## Calculated band gap, ionisation energy and mean nearest-neighbour distance across films with (110) faces

Calculations with r2SCAN in the unnamed code supplied the band gap, ionisation energy and mean nearest-neighbour distance shown here for 14 films with (110) faces.

| crystal | crystal structure | film | band gap (eV) | ionisation energy (eV) | mean nearest-neighbour distance (Å) |
|---|---|---|---|---|---|
| SiO2(110) | rutile | 6.0 Å | 5.08 | 8.5 | 1.6918 |
| TiO2(110) | Pbcn | 10.5 Å | 3.03 | 7.6 | 1.8478 |
| LiF(110) | rock salt | 4.3 Å | 6.53 | 7.2 | 1.9386 |
| CdS(110) | zinc blende | 14.4 Å | 1.86 | 6.2 | 2.5081 |
| SnSeS(110) | Imma | 10.6 Å | 0.85 | 6.1 | 2.5711 |
| MgZnTe2(110) | I-42d | 6.7 Å | 2.35 | 5.7 | 2.6319 |
| GaP(110) | zinc blende | 17.5 Å | 1.34 | 5.5 | 2.3446 |
| MgHgTe2(110) | I-42d | 6.8 Å | 1.87 | 5.5 | 2.7591 |
| Sr2SnO4(110) | Cmce | 10.4 Å | 2.73 | 5.3 | 2.1392 |
| ZrGeTe4(110) | Cmc2_1 | 3.9 Å | 1.49 | 5.2 | 2.6838 |
| CdSe(110) | – | 8 Å, Se at the surface | 0.37 | 5.2 | 2.6685 |
| AuSbTe(110) | C2/c | 12.6 Å | 0.44 | 4.9 | 2.7010 |
| HfTiNi2Sn2(110) | Pmn2_1 | 3.8 Å | 0.22 | 4.3 | 2.3914 |
| Sr2ZnAsP(110) | Cmc2_1 | 12.2 Å | 1.02 | 2.7 | 2.6318 |

LiF(110) has the largest band gap in the table, at 6.53 eV, and HfTiNi2Sn2(110) the smallest, at 0.22 eV. Band gap and ionisation energy tend to rise together here: where the band gap is larger, the ionisation energy is usually higher too. For Sr2SnO4(110) (band gap 2.73 eV, ionisation energy 5.3 eV) and SnSeS(110) (band gap 0.85 eV, ionisation energy 6.1 eV), the tendency fails: the larger band gap belongs to Sr2SnO4(110), yet its ionisation energy is lower. Also against the trend: Sr2ZnAsP(110) has a larger band gap than CdSe(110) (1.02 eV vs. 0.37 eV) but a lower ionisation energy (2.7 eV vs. 5.2 eV).